**Computed maximum gap near the Fermi level and distance to the site's neighbours for point defects in crystals that contain bismuth**

For 15 point defects in crystals that contain bismuth, the maximum gap near the Fermi level and distance to the site's neighbours were calculated in the unnamed code with PBEsol, and the table collects the results.

```
crystal       crystal structure                             defect  max. gap near the Fermi level (eV)  mean distance to neighbours (Å)
KBi2SbO6                     R3          P-doped, cell of 40 atoms                                 2.6                            1.756
Bi2SeO2                  I4/mmm         Cr-doped, cell of 25 atoms                                 0.4                            1.909
BiSeO                    I4/mmm          N-doped, cell of 30 atoms                                 0.3                            2.287
BiVO4                    I4_1/a                           3.12% Cl                                 1.8                            2.322
Al4Bi2O9                   Pbam          S-doped, cell of 30 atoms                                 2.4                            2.323
Ti4Bi2O11                  C2/m         Cd-doped, cell of 51 atoms                                 2.1                            2.328
Li7BiO6                      R3         Cl-doped, cell of 28 atoms                                 1.9                            2.408
Pt2Bi2O7                  Fd-3m         As-doped, cell of 44 atoms                                 0.6                            2.441
Cu2BiSbS4                Pmn2_1         Mg-doped, cell of 32 atoms                                 0.5                            2.495
Ca2NbBiO6                  Amm2         Pb-doped, cell of 40 atoms                                 3.0                            2.570
MoBi6O12                    R-3          S-doped, cell of 38 atoms                                 1.6                            2.579
BiSb3Te6                      –  As-doped, sheet, cell of 30 atoms                                 0.3                            2.617
BiSbTeSe2                     –   P-doped, sheet, cell of 35 atoms                                 0.8                            2.977
ScBiSb2Te6                    –  Cd-doped, sheet, cell of 20 atoms                                 0.7                            3.015
In2Bi2Sb2Te9                  –  Cd-doped, sheet, cell of 30 atoms                                 0.4                            3.037
```

We saw no clear link between the maximum gap near the Fermi level and the distance to the site's neighbours of these crystals. The smallest distance to the site's neighbours in the table belonged to P-doped KBi2SbO6 (1.756 Å), the largest to Cd-doped In2Bi2Sb2Te9 (3.037 Å). Taken as a group, the 4 crystals that contain tellurium averaged 2.912 Å in distance to the site's neighbours, the remaining ones 2.311 Å.